## Single layers that contain selenium and their energy above the bulk and band gap

Below are 10 single layers that contain selenium. For each, the energy above the bulk and band gap are given. The values come from PBE+D3(BJ) calculations in VASP.

```json
[
  {"crystal": "VPt3Se8", "energy above the bulk (J/m²)": 0.71, "band gap (eV)": 0.000},
  {"crystal": "Ta2SnSe6", "energy above the bulk (J/m²)": 0.51, "band gap (eV)": 0.000},
  {"crystal": "VAlSe4", "energy above the bulk (J/m²)": 0.49, "band gap (eV)": 0.000},
  {"crystal": "ZrMoTe2Se2", "energy above the bulk (J/m²)": 0.48, "band gap (eV)": 0.000},
  {"crystal": "As2Se2S", "energy above the bulk (J/m²)": 0.47, "band gap (eV)": 0.975},
  {"crystal": "Zr2TeSe2S", "energy above the bulk (J/m²)": 0.43, "band gap (eV)": 0.000},
  {"crystal": "Zr3TiSe8", "energy above the bulk (J/m²)": 0.42, "band gap (eV)": 0.337},
  {"crystal": "AlAuSe2", "energy above the bulk (J/m²)": 0.40, "band gap (eV)": 0.718},
  {"crystal": "Sn4Se7S", "energy above the bulk (J/m²)": 0.36, "band gap (eV)": 0.762},
  {"crystal": "Bi4SeS5", "energy above the bulk (J/m²)": 0.36, "band gap (eV)": 1.075}
]
```

The mean band gap is 0.703 eV for the 4 crystals that contain sulfur, and 0.176 eV for the rest. The band gap and the energy above the bulk tend to move in opposite directions. A larger band gap usually comes with a lower energy above the bulk. Compare As2Se2S and Zr3TiSe8. The band gap of As2Se2S is larger: 0.975 eV against 0.337 eV. But its energy above the bulk is higher: 0.47 J/m² against 0.42 J/m².